**Results for tantalum-doped crystals that contain selenium: distance to the site's neighbours, substitution energy and change in volume per atom**

What follows is a table of 8 tantalum-doped crystals that contain selenium together with their distance to the site's neighbours, substitution energy and change in volume per atom, each value calculated with PBE+D3(BJ) in VASP.

```
crystal   crystal structure                                                                defect  mean distance to neighbours (Å)  substitution energy (eV)  change in volume (%)
NbSeS                 P-6m2                                            Ta-doped, cell of 24 atoms                           2.4738                       0.0                   0.2
WMoSeS3                P3m1                                            Ta-doped, cell of 36 atoms                           2.4944                      −0.5                   0.5
NbWSeS3                P3m1                                            Ta-doped, cell of 24 atoms                           2.5104                      −0.6                   1.2
HfSeS                  P3m1                                            Ta-doped, cell of 27 atoms                           2.5421                       2.0                  −2.0
WMoSe2S2              P-6m2                                            Ta-doped, cell of 24 atoms                           2.5530                      −0.4                   0.7
TiSe2             CdI2 type  Ta-doped, −3.6% biaxial strain in the (0001) plane, cell of 27 atoms                           2.5565                       0.9                   0.7
Nb4TeSe7               P3m1                                            Ta-doped, cell of 36 atoms                           2.5956                       0.1                   0.1
ZrHf2Se6              P-3m1                                            Ta-doped, cell of 36 atoms                           2.6151                       1.8                  −1.5
```

The highest substitution energy in this set belongs to Ta-doped HfSeS (2.0 eV), and the lowest substitution energy belongs to Ta-doped NbWSeS3 (−0.6 eV). In general, a larger change in volume per atom goes along with a lower substitution energy in these crystals, with some exceptions. One exception is Ta-doped TiSe2 compared with Ta-doped NbSeS. Although the change in volume per atom of Ta-doped TiSe2 is larger, at 0.7 % against 0.2 %, its substitution energy of 0.9 eV is higher than the 0.0 eV of Ta-doped NbSeS.